Below are 6 point defects in crystals that contain silicon with their change in volume per atom, gap between filled and empty levels, maximum atomic spin moment and distance to the site's neighbours, each calculated with PBEsol using VASP 6.6.1.

```json
[
  {"crystal": "Co4SiGe3", "crystal structure": "R3", "defect": "25% Fe, −1% biaxial strain in the (0001) plane", "change in volume (%)": 0.28, "gap between filled and empty levels (eV)": 0.000, "max. spin moment of an atom (μB)": 0.553, "mean distance to neighbours (Å)": 2.59},
  {"crystal": "SiO2", "crystal structure": "C2", "defect": "N-doped, cell of 36 atoms", "change in volume (%)": 0.72, "gap between filled and empty levels (eV)": 0.603, "max. spin moment of an atom (μB)": 0.534, "mean distance to neighbours (Å)": 1.68},
  {"crystal": "CdSi2SnO7", "crystal structure": "C2", "defect": "In-doped, cell of 33 atoms", "change in volume (%)": 3.77, "gap between filled and empty levels (eV)": 0.000, "max. spin moment of an atom (μB)": 0.140, "mean distance to neighbours (Å)": 2.03},
  {"crystal": "ZrHfSi2O8", "crystal structure": "P-4m2", "defect": "12.5% N", "change in volume (%)": 1.21, "gap between filled and empty levels (eV)": 0.171, "max. spin moment of an atom (μB)": 0.529, "mean distance to neighbours (Å)": 1.88},
  {"crystal": "SiC", "crystal structure": "Amm2", "defect": "V-doped, +3% biaxial strain in the (001) plane, cell of 32 atoms", "change in volume (%)": -0.02, "gap between filled and empty levels (eV)": 0.198, "max. spin moment of an atom (μB)": 0.951, "mean distance to neighbours (Å)": 2.04},
  {"crystal": "SnSiO4", "crystal structure": "Cmmm", "defect": "Ag-doped, cell of 24 atoms", "change in volume (%)": 4.92, "gap between filled and empty levels (eV)": 0.000, "max. spin moment of an atom (μB)": 0.281, "mean distance to neighbours (Å)": 2.07}
]
```

The distance to the site's neighbours and the gap between filled and empty levels tend to move in opposite directions, so a larger distance to the site's neighbours usually comes with a smaller gap between filled and empty levels. One exception is V-doped SiC, with a distance to the site's neighbours of 2.04 Å and a gap between filled and empty levels of 0.198 eV, compared with In-doped CdSi2SnO7, with a distance to the site's neighbours of 2.03 Å and a gap between filled and empty levels of 0.000 eV. Its distance to the site's neighbours is larger, but its gap between filled and empty levels is larger.